The band gap and ionisation energy of 11 films with (010) faces were calculated with PBEsol, using SIESTA 5.4.2, and are collected in the table.

| crystal | crystal structure | film | band gap (eV) | ionisation energy (eV) |
|---|---|---|---|---|
| ZrHfO4(010) | Pc | 15.1 Å | 3.5 | 6.915 |
| Al3InAs4(010) | Cm | 10.2 Å | 1.4 | 5.223 |
| BaHfAg2O4(010) | C2/m | 6.8 Å | 2.2 | 4.688 |
| ZrTiO4(010) | Pc | 9.9 Å | 3.6 | 7.381 |
| MgZn3O4(010) | Cm | 6.5 Å | 2.0 | 5.715 |
| AlIn2P3(010) | Imm2 | 18.2 Å | 1.2 | 5.124 |
| ZrS2(010) | P2_1/c | 6.3 Å | 0.8 | 4.295 |
| Mg3Se2S(010) | Cmc2_1 | 3.6 Å | 3.4 | 6.149 |
| GaIn2BiSb2(010) | Imm2 | 4.6 Å | 0.7 | 4.423 |
| Ga2Se3(010) | Cc | 17.5 Å | 1.3 | 5.301 |
| YTaO4(010) | P2/c | 16.3 Å | 4.0 | 7.527 |

YTaO4(010) has the highest ionisation energy in the table (7.527 eV) and ZrS2(010) the lowest (4.295 eV). Crystals with a larger band gap mostly have a higher ionisation energy as well.

The tendency does not hold for BaHfAg2O4(010) and Ga2Se3(010). Although BaHfAg2O4(010) has the larger band gap of the two (2.2 eV, 1.3 eV), its ionisation energy of 4.688 eV is lower than the 5.301 eV of Ga2Se3(010). Splitting the table, the 5 crystals that contain oxygen average 6.445 eV in ionisation energy, while the others average 5.086 eV.